For 8 crystals of four elements, the table lists density of states near the Fermi level and mean nearest-neighbour distance. These are calculated values, obtained with PBE in the unnamed code.

```
crystal             DOS within 0.2 eV of the Fermi level (states/eV per atom)  mean nearest-neighbour distance (Å)
TiWGeC (R3m)                                                              0.6                                 2.27
AgAuPdBi (R-3m)                                                           0.3                                 2.94
In2BSb2P (P3m1)                                                           0.1                                 2.46
CoIrRuSi6 (P3m1)                                                          0.4                                 2.37
NiCuAg4Sb2 (Pmm2)                                                         0.4                                 2.82
HfTa2Nb2Si5 (R3m)                                                         0.5                                 2.58
MgCu2SnS4 (P-3m1)                                                         0.6                                 2.25
La3Ti3Al2C2 (P4mm)                                                        0.8                                 2.36
```

The table suggests that the density of states near the Fermi level tends to be lower in crystals whose mean nearest-neighbour distance is larger, at least as a rule. NiCuAg4Sb2 goes against this: its mean nearest-neighbour distance is larger than that of In2BSb2P (2.82 Å against 2.46 Å), yet its density of states near the Fermi level is higher (0.4 states/eV per atom against 0.1 states/eV per atom). The mean nearest-neighbour distance ranges from 2.25 Å for MgCu2SnS4 up to 2.94 Å for AgAuPdBi.